### Crystals that contain selenium and their calculated band gap, formation energy and mean nearest-neighbour distance

The following table gives the calculated band gap, formation energy and mean nearest-neighbour distance for each of 9 crystals that contain selenium. All values were obtained with optB88-vdW in VASP 6.6.1.

\begin{tabular}{lrrrr}
\hline
crystal & structure & band gap (eV) & formation energy (eV/atom) & mean nearest-neighbour distance (Å) \\
\hline
Se2C & Pbcn & 1.847 & 0.69 & 1.71 \\
Se2C & Pa-3 & 2.273 & 0.69 & 1.71 \\
GeSb2Te2Se2 & Pmm2 & 0.000 & -0.08 & 2.77 \\
NiSe & NiAs type & 0.000 & -0.25 & 2.51 \\
AlCuSe2 & R3m & 0.000 & -0.60 & 2.39 \\
AlCuSeS & I2\_12\_12\_1 & 1.300 & -0.84 & 2.33 \\
ZrSe2 & P4\_2/nmc & 0.489 & -1.14 & 2.70 \\
Zr5Se4 & I4/m & 0.000 & -1.17 & 2.80 \\
HfSe2 & CdI2 type & 0.470 & -1.38 & 2.69 \\
\hline
\end{tabular}

In most cases, the crystals whose mean nearest-neighbour distance is larger are those whose band gap is smaller. Consider, as a counterexample, ZrSe2 and AlCuSe2. The mean nearest-neighbour distance is 2.70 Å for ZrSe2 and 2.39 Å for AlCuSe2, whereas the band gap is 0.489 eV and 0.000 eV, so the band gap of ZrSe2 is larger despite its larger mean nearest-neighbour distance.